**Computed maximum gap near the Fermi level, change in volume per atom and distance to the site's neighbours for strontium-doped crystals**

The table below lists the maximum gap near the Fermi level, change in volume per atom and distance to the site's neighbours of 11 strontium-doped crystals, all calculated with r2SCAN in VASP.

```
crystal,crystal structure,defect,max. gap near the Fermi level (eV),change in volume (%),mean distance to neighbours (Å)
BaYAgTe3,Cmcm,"Sr-doped, cell of 36 atoms",1.10,-0.76,3.667
CdTe,zinc blende,"Sr-doped, cell of 32 atoms",1.22,2.52,3.164
KCrS2,R-3m,"Sr-doped, cell of 28 atoms",1.58,0.35,3.013
ScPdSb,half-Heusler,"Sr-doped, cell of 24 atoms",0.40,3.10,2.910
InP,zinc blende,"Sr-doped, cell of 32 atoms",1.00,2.63,2.875
LaCrO3,R-3c,"Sr-doped, cell of 40 atoms",2.28,-0.70,2.700
La2O3,P-3m1,"Sr-doped, cell of 30 atoms",4.31,0.39,2.626
RbKH2,P4/mmm,"Sr-doped, cell of 32 atoms",2.96,-0.03,2.568
RbNaH2,P4/mmm,"Sr-doped, cell of 32 atoms",2.45,-3.03,2.506
LaY2AlO6,R3,"Sr-doped, cell of 30 atoms",4.46,0.66,2.498
YClO,P4/nmm,"Sr-doped, cell of 24 atoms",5.49,2.53,2.495
```

No crystal in the table has a maximum gap near the Fermi level above that of Sr-doped YClO, which comes to 5.49 eV, and none falls below that of Sr-doped ScPdSb, at 0.40 eV. Where the maximum gap near the Fermi level is larger, the distance to the site's neighbours is usually smaller. One pair that breaks the pattern is Sr-doped BaYAgTe3 and Sr-doped ScPdSb. Although Sr-doped BaYAgTe3 has a larger maximum gap near the Fermi level (1.10 eV, compared with 0.40 eV for Sr-doped ScPdSb), its distance to the site's neighbours is larger (3.667 Å, compared with 2.910 Å). If the table is split in two, the 4 crystals that contain oxygen average 4.13 eV in maximum gap near the Fermi level, while the remaining ones average 1.53 eV.